We calculated the lattice parameter a and transverse speed of sound of 7 crystals of space group P4/nmm that contain tellurium with r2SCAN, using the unnamed plane-wave code, and collect the results in the table below.

```
crystal  a (Å)  transverse speed of sound (km/s)
ZrSnTe   4.093                             2.747
ThAsTe   4.338                             2.121
ThInTe   4.365                             2.021
ThSbTe   4.449                             2.018
NaLiTe   4.522                             2.134
NaAgTe   4.524                             1.554
ThBiTe   4.526                             1.735
```

Among the crystals considered, ThBiTe has the largest lattice parameter a (4.526 Å), whereas ZrSnTe has the smallest lattice parameter a (4.093 Å). In general, the transverse speed of sound decreases as the lattice parameter a increases, so that a larger lattice parameter a mostly goes with a lower transverse speed of sound. Comparing NaLiTe and ThInTe shows a deviation from this behaviour, since NaLiTe combines a larger lattice parameter a (4.522 Å against 4.365 Å) with a transverse speed of sound that is higher (2.134 km/s against 2.021 km/s).